The ionisation energy, electron affinity and band gap listed here for 10 films that contain oxygen are calculated values. We obtained them with PBE in CP2K 2026.2. The crystal structures were relaxed beforehand with a different method, PBEsol.

| crystal | crystal structure | film | ionisation energy (eV) | electron affinity (eV) | band gap (eV) |
|---|---|---|---|---|---|
| SrCaO2(11-20) | P-6m2 | 6.8 Å | 2.1 | 1.010 | 1.108 |
| RbAuO2(100) | Cmcm | 11.8 Å | 3.6 | 2.679 | 0.939 |
| La2SeO2(11-20) | P-3m1 | 4.0 Å | 4.4 | 1.910 | 2.491 |
| Al2In2S5O(100) | C2 | 18.1 Å | 5.8 | 4.858 | 0.921 |
| CaHfO2F2(11-20) | R3m | 3.7 Å | 5.8 | 1.480 | 4.318 |
| LiGeBO4(100) | I-4 | 6.8 Å | 5.9 | 3.401 | 2.483 |
| MgTi2O5(001) | Cmcm | 15.0 Å | 6.1 | 3.925 | 2.192 |
| Zn2SO(010) | Cm | 5.2 Å | 6.2 | 3.935 | 2.237 |
| TiZnO3(11-20) | R-3 | 7.6 Å | 7.0 | 3.973 | 2.979 |
| GaPO4(100) | I-4 | 4.9 Å | 8.2 | 5.120 | 3.068 |

Across the table, a higher ionisation energy tends to go with a larger electron affinity. MgTi2O5(001) and Al2In2S5O(100) are an example where the tendency fails: the ionisation energy of MgTi2O5(001) is higher (6.1 eV against 5.8 eV), and still its electron affinity, 3.925 eV, is smaller than the 4.858 eV found for Al2In2S5O(100). CaHfO2F2(11-20) and LiGeBO4(100) have nearly the same ionisation energy (5.8 eV and 5.9 eV) but clearly different electron affinities: 1.480 eV and 3.401 eV. GaPO4(100) has the highest ionisation energy in the table, at 8.2 eV. The lowest ionisation energy belongs to SrCaO2(11-20), at 2.1 eV.